**Computed mean nearest-neighbour distance and electronic permittivity of crystals that contain boron**

The table covers 7 crystals that contain boron. Their mean nearest-neighbour distance and electronic permittivity were not measured but calculated, using PBEsol as implemented in VASP 6.6.1.

```
crystal    structure  mean nearest-neighbour distance (Å)  electronic relative permittivity
B3BiO6            C2                               1.4516                              3.50
NaBH4       P4_2/nmc                               1.4274                              2.66
AlBN2         Pmc2_1                               1.6569                              4.84
LiGeBO4          I-4                               1.5908                              3.05
BAs      zinc blende                               2.0688                              9.87
ScB3N4          P3m1                               1.6193                              7.16
B3SbO6            C2                               1.4372                              3.46
```

The electronic permittivity ranged from 2.66 for NaBH4 to 9.87 for BAs. Where the electronic permittivity was higher, the mean nearest-neighbour distance was mostly larger too. An example that did not follow was B3BiO6 against LiGeBO4. The electronic permittivity was 3.50 for B3BiO6 and 3.05 for LiGeBO4, yet the mean nearest-neighbour distance of B3BiO6 (1.4516 Å) was smaller than that of LiGeBO4 (1.5908 Å). The 3 crystals that contain oxygen averaged 3.34 in electronic permittivity, while all other crystals averaged 6.13.